## How crystals that contain phosphorus compare in elastic constant C33, linear thermal expansion coefficient at 300 K and maximum zone-centre phonon frequency without LO shift

Each of the 9 crystals that contain phosphorus in this table comes with its elastic constant C33, linear thermal expansion coefficient at 300 K and maximum zone-centre phonon frequency without LO shift, as calculated with PET-OMAD-S in UPET 0.3.1.

\begin{tabular}{lrrr}
\hline
crystal & C33 (GPa) & linear thermal expansion at 300 K (×10⁻⁶/K) & max. phonon at Γ, no LO shift (cm⁻¹) \\
\hline
GaB2P3 (P3m1) & 264.36 & 3.44 & 745.7 \\
AlBSbP (P3m1) & 220.43 & 5.13 & 653.4 \\
BeSnP2 (I-42d) & 119.23 & 3.80 & 591.8 \\
LiNi2P2 (I4/mmm) & 260.58 & 13.12 & 481.7 \\
Al2GaAs2P (P3m1) & 137.16 & 3.95 & 416.6 \\
MoP (I4\_1md) & 287.21 & 6.07 & 409.1 \\
AlInP2 (P3m1) & 146.21 & 3.26 & 404.9 \\
ZnGeP2 (I-42d) & 122.57 & 4.68 & 385.0 \\
In2AsP (P3m1) & 112.11 & 5.30 & 297.0 \\
\hline
\end{tabular}

In this set, the maximum zone-centre phonon frequency without LO shift does not follow the linear thermal expansion coefficient at 300 K in any obvious way. LiNi2P2 has the largest linear thermal expansion coefficient at 300 K in the table, at 13.12 ×10⁻⁶/K, and AlInP2 the smallest, at 3.26 ×10⁻⁶/K.